The following data cover 12 indium vacancies. Their maximum shift of a host atom and outward shift of the neighbours were calculated with PET-OMat-S, using UPET 0.3.1.

```
crystal,crystal structure,defect,max. shift of a host atom (Å),mean outward shift of neighbours (Å)
In6SbAs2P3,P-4m2,"In vacancy (site 2 of 3), cell of 23 atoms",1.20,-0.491
GaIn3As3P,Pmm2,"In vacancy (next to 4 As), cell of 31 atoms",0.51,-0.409
In2SbAs,R3m,"In vacancy (next to 3 As and 1 Sb), cell of 31 atoms",0.48,-0.238
Al2GaInSb4,P3m1,"In vacancy, cell of 31 atoms",0.43,-0.390
AlIn2Sb2As,P3m1,"In vacancy (next to 1 As and 3 Sb), +2% biaxial strain in the (0001) plane, cell of 23 atoms",0.38,-0.375
AlIn2N3,P3m1,"In vacancy (site 1 of 2), cell of 23 atoms",0.29,0.206
Al3InO6,R3,"In vacancy, cell of 39 atoms",0.26,0.084
In3Ni2,P-3m1,"In vacancy (6-fold site), cell of 29 atoms",0.24,0.080
ScAl2InO6,R3,"In vacancy, cell of 39 atoms",0.23,0.136
GaInCuO4,R3m,"In vacancy, cell of 27 atoms",0.22,0.208
Ga2In3As2P3,R3m,"In vacancy (next to 4 P), cell of 29 atoms",0.22,-0.195
AlIn2P3,P-3m1,"In vacancy, cell of 23 atoms",0.10,0.047
```

At 1.20 Å, the maximum shift of a host atom of the In vacancy in In6SbAs2P3 is the largest in the table. The maximum shift of a host atom of the In vacancy in AlIn2P3, at 0.10 Å, is the smallest. The outward shifts of the neighbours and maximum shifts of a host atom broadly run in opposite directions: crystals with a larger outward shift of the neighbours mostly show a smaller maximum shift of a host atom. The In vacancy in AlIn2N3 is an exception: its outward shift of the neighbours is larger than that of the In vacancy in Ga2In3As2P3 (0.206 Å against -0.195 Å), yet its maximum shift of a host atom is larger (0.29 Å against 0.22 Å).